# Results for crystals that contain selenium: shear modulus and volume per atom

Calculations with r2SCAN+D3(BJ), run in the unnamed code, provide the shear modulus and volume per atom of the 8 crystals that contain selenium below.

```
crystal     structure  shear modulus (GPa)  volume per atom (Å³)
Ga2TeSe         P-6m2                 18.3                 27.38
Bi2TeSe2           Cm                 16.1                 31.37
Bi3SbSe4S2         Pm                 20.2                 27.61
NbTeSe          P-3m1                 25.2                 24.45
TeSe               C2                 12.9                 30.44
NbSe2        P6_3/mmc                 22.9                 22.29
InAgSe2         I-42d                 12.7                 27.61
NiSe2          P6_3mc                 22.4                 18.50
```

At 31.37 Å³, the volume per atom of Bi2TeSe2 is the largest in the table. The smallest volume per atom belongs to NiSe2, with 18.50 Å³. Crystals with a higher shear modulus tend to have a smaller volume per atom, though not in every case. Bi2TeSe2 runs against this trend. Its shear modulus is higher than that of InAgSe2 (16.1 GPa against 12.7 GPa), yet its volume per atom is larger (31.37 Å³ against 27.61 Å³). A mean volume per atom of 28.41 Å³ holds for the 4 crystals that contain tellurium, against 24.00 Å³ for the rest.